The table below lists the calculated gap between filled and empty levels, maximum atomic spin moment and distance to the site's neighbours of 16 point defects in crystals that contain aluminium. All values were obtained with PBEsol in the unnamed code.

```
crystal     crystal structure                             defect  gap between filled and empty levels (eV)  max. spin moment of an atom (μB)  mean distance to neighbours (Å)
AlAgO2                 Pna2_1         Zn-doped, cell of 32 atoms                                      0.00                             0.106                            1.942
AlN                  wurtzite         Mn-doped, cell of 72 atoms                                      0.11                             3.084                            1.951
MgAl2O4                spinel         Ge-doped, cell of 56 atoms                                      0.00                             0.253                            2.069
CaAl2O4                P2_1/m         Hg-doped, cell of 56 atoms                                      0.43                             0.251                            2.150
AlBN2                  Pmc2_1         Pb-doped, cell of 32 atoms                                      0.02                             0.172                            2.177
LaAlO3                   R-3c                           7.14% Pb                                      0.29                             0.208                            2.186
AlAsN2O                    Cc         Hg-doped, cell of 30 atoms                                      0.22                             0.235                            2.187
YAlO3                    Pnma                            4.17% P                                      0.58                             0.350                            2.213
Sc2AlInO6                  R3         Er-doped, cell of 40 atoms                                      0.76                             2.861                            2.237
Al3GaO6                    Cm         Pb-doped, cell of 30 atoms                                      0.00                             0.139                            2.293
Al2O3                    C2/m         As-doped, cell of 60 atoms                                      0.36                             0.312                            2.378
SrAlGaS4               P4/nbm         Sn-doped, cell of 28 atoms                                      0.15                             0.176                            2.542
Zn2AlCuS4               I-42m         Pb-doped, cell of 40 atoms                                      0.00                             0.110                            2.650
Al2CuAsSe2              I-4m2         Bi-doped, cell of 30 atoms                                      0.00                             0.159                            2.653
AlIn3Se4                    –  Sn-doped, sheet, cell of 24 atoms                                      0.17                             0.103                            2.764
BaLaAlS4               P2_1/m         Gd-doped, cell of 28 atoms                                      1.28                             6.928                            2.814
```

The maximum atomic spin moment ranges from 0.103 μB for Sn-doped AlIn3Se4 to 6.928 μB for Gd-doped BaLaAlS4. The maximum atomic spin moment and the gap between filled and empty levels tend to rise together: a larger maximum atomic spin moment usually comes with a larger gap between filled and empty levels.

Not every pair follows the rule. For Ge-doped MgAl2O4 the maximum atomic spin moment is 0.253 μB and for Sn-doped AlIn3Se4 it is 0.103 μB, yet the gap between filled and empty levels of Ge-doped MgAl2O4 (0.00 eV) is smaller than that of Sn-doped AlIn3Se4 (0.17 eV). If the table is split into the 3 crystals that contain sulfur and the remainder, the mean maximum atomic spin moment is 2.405 μB in the first group and 0.633 μB in the second.